We calculate the net spin moments per atom of 13 crystals of space group P4/mmm. We use PBE and run the calculations in GPAW. The table below shows the results. Before these calculations we relax all structures with PBEsol. Mean atomic mass is a property of the formula. It is not an output of the calculations.

```
crystal    net moment per atom (μB)  mean atomic mass (u)
FeNi                           1.58                 57.27
Fe2CoPd5                       1.22                 87.84
Fe7Pd6Pt                       1.63                 87.47
NbFeSn2O6                      0.26                 48.22
Cu2PtRh                        0.12                106.27
Mn6GeSnC2                      0.58                 54.50
Ba2CoHgO4                      0.22                 74.77
Fe2CoNi5                       1.29                 58.01
Fe2CoPt5                       1.24                143.25
FeNi6Pt                        0.86                 75.39
TiNbCo2                        0.65                 64.66
MnAl4Ni3                       0.24                 42.37
MnFe2Ni9                       1.19                 57.91
```

We find no clear link between the net spin moment per atom and the mean atomic mass in these crystals.